I ran PET-MAD-S 1.6 calculations in UPET for 12 crystals that contain mercury, and the table collects their minimum optical phonon frequency and formation energy.

```
crystal,min. optical phonon at Γ (cm⁻¹),formation energy (eV/atom)
K2HgCl2F2 (I4/mmm),-52,-1.93
La4MgHgSe8 (I-4),-83,-1.84
BaHgTe2 (R-3m),45,-0.98
Zn5HgTe4Se2 (P3m1),22,-0.57
Zn6HgPbS8 (P3m1),-33,-0.82
Hg5SeS4 (Immm),-146,-0.09
Zn6BeHgS8 (P3m1),23,-0.91
Hg3SbP (Pmm2),-53,0.33
MgHgSe2 (R3m),37,-0.85
CdHgSn3Se5 (Cm),-46,-0.41
Cu2HgPbTe4 (I-42m),37,-0.16
Zn3HgTe2S2 (P3m1),19,-0.57
```

Of all entries, BaHgTe2 has the highest minimum optical phonon frequency, at 45 cm⁻¹, and Hg5SeS4 has the lowest, at -146 cm⁻¹. Between formation energy and minimum optical phonon frequency there is no clear pattern in this table. For the crystals that contain tellurium, 4 in all, the minimum optical phonon frequency averages 31 cm⁻¹. For the remaining ones it averages -44 cm⁻¹.

If you see a negative frequency in this table, read it as imaginary. It tells us that the structure is not stable in the form I computed. Calculations of this kind don't show whether all of these crystals can be made. Some of them exist only on paper.